The table lists the maximum zone-centre phonon frequency without LO shift, density and Poisson's ratio of 14 crystals that contain tellurium, calculated with PET-OMat-S+D3(BJ) in UPET.

| crystal | max. phonon at Γ, no LO shift (cm⁻¹) | density (g/cm³) | Poisson's ratio |
|---|---|---|---|
| Zn2CdTeSe2 (P3m1) | 216.33 | 5.52 | 0.336 |
| GaIn3Te2Se2 (Cm) | 237.32 | 5.48 | 0.274 |
| Ga3InTeSe3 (P3m1) | 286.75 | 5.29 | 0.273 |
| Cd2HgTe2S (Imm2) | 237.13 | 6.26 | 0.375 |
| GaInTeSe (R3m) | 248.60 | 5.51 | 0.248 |
| GaIn5Te3Se3 (Cm) | 238.94 | 5.56 | 0.285 |
| Sc6Te7Se2 (C2/m) | 263.24 | 5.28 | 0.228 |
| Bi2Sb2Te3Se3 (Pm) | 170.83 | 7.04 | 0.275 |
| WMoTe4 (Cm) | 277.19 | 8.98 | 0.224 |
| Sb4Te3Se3 (P2/m) | 181.60 | 6.33 | 0.257 |
| Ga3InTe2Se2 (P3m1) | 276.97 | 5.39 | 0.251 |
| In8TeSe6S (R3m) | 256.30 | 5.42 | 0.267 |
| Mg2In2Te2Se3 (P-3m1) | 296.78 | 5.13 | 0.284 |
| ZnBeTeSe (P3m1) | 520.36 | 5.26 | 0.281 |

No crystal in the table exceeds the density of WMoTe4, which is 8.98 g/cm³, and none falls below that of Mg2In2Te2Se3, which is 5.13 g/cm³. Crystals with a higher density tend to have a lower maximum zone-centre phonon frequency without LO shift. WMoTe4 and GaIn3Te2Se2 run against this tendency. Although the density of WMoTe4 is higher, 8.98 g/cm³ as against 5.48 g/cm³, its maximum zone-centre phonon frequency without LO shift (277.19 cm⁻¹) is higher than that of GaIn3Te2Se2 (237.32 cm⁻¹).